Table: band gaps for crystals that contain oxygen

Here are the calculated band gaps for 8 crystals that contain oxygen, obtained with SCAN in GPAW. The structures used here were relaxed beforehand with r2SCAN. The mean atomic mass column comes from the formula, not from the calculations.

| crystal | band gap (eV) | mean atomic mass (u) |
|---|---|---|
| Mg2ZnO3 (P-6m2) | 2.42 | 27.00 |
| LaScAl2O6 (P-3m1) | 4.02 | 33.38 |
| Ba2CoMoO6 (Fm-3m) | 0.00 | 52.55 |
| ZnAlNO (Pmc2_1) | 2.45 | 30.59 |
| VPbO3 (P4mm) | 1.25 | 61.23 |
| SiGeO4 (I-4) | 5.51 | 27.45 |
| SiGe2SnO8 (Imm2) | 2.47 | 35.00 |
| BeO (P4_2/mnm) | 8.01 | 12.51 |

Crystals with a larger band gap mostly have a lower mean atomic mass, though not without exceptions. Compare LaScAl2O6 with Mg2ZnO3: band gap 4.02 eV against 2.42 eV, mean atomic mass 33.38 u against 27.00 u. The band gap of LaScAl2O6 is larger, and still its mean atomic mass is higher.